# Volume per atom and density in crystals of three elements

This table gives calculated volume per atom and density of 9 crystals of three elements. The calculations were done with WC in SIESTA.

| crystal | volume per atom (Å³) | density (g/cm³) |
|---|---|---|
| NbPO5 (P4/nmm) | 12.0 | 4.03 |
| Sr2CaTe3 (P-3m1) | 34.3 | 4.82 |
| RbAgO (I4/mmm) | 23.9 | 4.84 |
| GaInTe3 (C2/m) | 30.8 | 6.11 |
| Tl2BrCl (R-3m) | 33.6 | 6.48 |
| Cd2Hg5Te7 (R3m) | 35.4 | 7.11 |
| LiPd2Sb (Heusler) | 15.8 | 8.96 |
| LuTaO4 (Cmmm) | 12.7 | 9.14 |
| InCuAg2 (P3m1) | 17.2 | 9.51 |

No consistent trend connects the densities to the volumes per atom in this set. The density follows from the mean atomic mass in u over the volume per atom in Å³, times 1.6605 for a result in g/cm³. Crystals that contain tellurium, 3 in number, average 33.5 Å³ in volume per atom, compared with 19.2 Å³ for the rest.